Calculations with r2SCAN in the unnamed code supplied the refractive indices shown for the 9 crystals of space group P3m1 in this table. The geometries are taken from an earlier relaxation carried out with PBE. Unlike the other columns, the mean atomic mass comes from the formula alone and not from the calculations.

| crystal | mean atomic mass (u) | long-wavelength refractive index |
|---|---|---|
| CsTlSnF6 | 63.33 | 1.5 |
| YGa5N6 | 43.46 | 2.5 |
| ScGa5N6 | 39.80 | 2.4 |
| AlGa5N6 | 38.30 | 2.3 |
| GaAlN2 | 31.18 | 2.2 |
| MgZnO2 | 30.42 | 1.9 |
| TiSiC2 | 24.99 | 3.4 |
| ScAlN2 | 24.99 | 2.3 |
| AlBN2 | 16.45 | 2.1 |

No consistent pattern links the refractive index to the mean atomic mass among these crystals. No crystal here exceeds TiSiC2 in refractive index, and none falls below CsTlSnF6, whose value of 1.5 compares with 3.4 for TiSiC2.